## Crystals of space group P4_1: maximum atomic spin moment and formation energy

Using VASP and the PBE+U method, we computed the maximum atomic spin moment and formation energy for 6 crystals of space group P4_1, and the table gathers them in one place. Only the mean atomic mass does not come from the calculations, since it is determined by the formula. It is worth keeping in mind that such calculations cannot tell whether every one of these crystals can be produced. Some of them are known only from theory.

```
crystal   max. spin moment of an atom (μB)  formation energy (eV/atom)  mean atomic mass (u)
GdRhC2                                 6.9                      -0.275                  71.0
ZrCo2O4                                2.7                      -2.373                  39.0
Li2FeOF3                               4.3                      -2.704                  20.4
HfCo2O4                                2.7                      -2.434                  51.5
EuRhBC                                 6.7                      -0.122                  69.4
Li2VOF3                                1.9                      -3.008                  19.7
```

The largest maximum atomic spin moment belongs to GdRhC2 (6.9 μB), while Li2VOF3 has the smallest (1.9 μB). There is a general tendency in the table for a higher mean atomic mass to go along with a larger maximum atomic spin moment. Compare HfCo2O4 and Li2FeOF3: the mean atomic mass is higher for HfCo2O4 (51.5 u, against 20.4 u), while the maximum atomic spin moment is smaller (2.7 μB, against 4.3 μB).